The 8 crystals of four elements in the table were treated with PBE in VASP 6.6.1, and their minimum optical phonon frequency, volume per atom and maximum zone-centre phonon frequency without LO shift are given as calculated.

| crystal | min. optical phonon at Γ (cm⁻¹) | volume per atom (Å³) | max. phonon at Γ, no LO shift (cm⁻¹) |
|---|---|---|---|
| MnFeNiPt (Pmmm) | 127.83 | 13.10 | 266.53 |
| TiAlWMo (F-43m) | 125.40 | 15.74 | 325.55 |
| Zr2HfSiO8 (I-4) | 97.85 | 10.88 | 815.27 |
| AlGa3Bi2As2 (Cm) | 31.09 | 28.23 | 319.00 |
| Hf2SiSnO8 (I-4m2) | 29.99 | 12.17 | 914.74 |
| Sr2CaTi2O7 (I4mm) | −75.77 | 12.91 | 685.61 |
| LiZr2AsO6 (P4/mmm) | −291.22 | 13.78 | 784.97 |
| Mg2HfTiO6 (Fm-3m) | −305.50 | 12.36 | 916.92 |

At the top of the volume per atom scale stands AlGa3Bi2As2 with 28.23 Å³, at the bottom Zr2HfSiO8 with 10.88 Å³. Crystals with a larger volume per atom tend to have a lower maximum zone-centre phonon frequency without LO shift. TiAlWMo is an exception: its volume per atom is larger than that of MnFeNiPt (15.74 Å³ against 13.10 Å³), yet its maximum zone-centre phonon frequency without LO shift is higher (325.55 cm⁻¹ against 266.53 cm⁻¹). Although the volume per atom is almost equal for the two crystals (13.10 Å³ for MnFeNiPt, 12.91 Å³ for Sr2CaTi2O7), they differ clearly in maximum zone-centre phonon frequency without LO shift (266.53 cm⁻¹ against 685.61 cm⁻¹).

A negative number among the tabulated phonon frequencies stands for an imaginary mode. Such a mode signals that this form of the structure is not stable.